### Density, Debye temperature and longitudinal speed of sound of crystals that contain aluminium

The values in the table were obtained from PET-OMAD-S calculations in UPET 0.3.1 and cover the density, Debye temperature and longitudinal speed of sound of 13 crystals that contain aluminium.

\begin{tabular}{lrrrr}
\hline
crystal & structure & density (g/cm³) & elastic Debye temperature (K) & longitudinal speed of sound (km/s) \\
\hline
AlIn4BBi4P2 & C222 & 6.60 & 184.3 & 3.355 \\
AlIn2SbAs2 & Cm & 5.18 & 240.0 & 4.076 \\
Al3InSb4 & R3m & 4.66 & 252.1 & 4.238 \\
AlInF6 & R-3 & 4.11 & 410.3 & 4.373 \\
Al8Sb7As & Fmm2 & 4.20 & 289.0 & 4.698 \\
GaAlAs2 & P-4m2 & 4.48 & 333.4 & 5.042 \\
Hf2AlRu3 & P-3m1 & 12.37 & 376.4 & 5.162 \\
Al2GaAs3 & P3m1 & 4.22 & 343.4 & 5.213 \\
Al3Pd5 & Cmmm & 9.00 & 376.4 & 5.338 \\
Y6AlInN8 & P-42m & 4.95 & 340.4 & 5.789 \\
Al2CuRh & P4/mmm & 7.04 & 427.6 & 5.823 \\
Zr5Al2C3 & R-3m & 5.62 & 502.3 & 6.465 \\
GaAl3N4 & P-4m2 & 4.00 & 788.9 & 9.199 \\
\hline
\end{tabular}

Of the crystals in the table, Hf2AlRu3 had the highest density, at 12.37 g/cm³, and GaAl3N4 the lowest density, at 4.00 g/cm³. Comparing the Debye temperature with the density gave no clear pattern for the crystals in the table. The 3 crystals that contain gallium had a mean density of 4.23 g/cm³, against 6.37 g/cm³ for the remaining crystals.